What follows is a table of static permittivity, volume per atom and birefringence for 8 crystals that contain oxygen, computed with VASP at the PBE level.

| crystal | static relative permittivity | volume per atom (Å³) | birefringence, extraordinary less ordinary index |
|---|---|---|---|
| Ba2ZnMoO6 (Fm-3m) | 48.77 | 13.8 | 0.0000 |
| HfSnO4 (P-42_1m) | 18.90 | 12.7 | 0.1271 |
| ZrHfSi2O8 (I-4m2) | 12.96 | 11.1 | 0.0601 |
| HfSi2SnO8 (I-4m2) | 12.36 | 11.0 | 0.0362 |
| Mg2ZrGeO6 (R3) | 15.61 | 10.9 | 0.0302 |
| ZnGeO3 (R-3) | 16.62 | 10.3 | -0.0431 |
| Al2O3 (R-3) | 9.82 | 9.2 | -0.0433 |
| LiAlO2 (R3m) | 10.36 | 9.0 | -0.0641 |

Across the table, crystals with a larger volume per atom tend to have a higher static permittivity as well, although the trend is not strict. One departure from this trend is ZrHfSi2O8: its volume per atom of 11.1 Å³ is larger than that of ZnGeO3 (10.3 Å³), yet its static permittivity, 12.96, is lower than the 16.62 of ZnGeO3. The volume per atom is largest for Ba2ZnMoO6, with 13.8 Å³, and smallest for LiAlO2, with 9.0 Å³.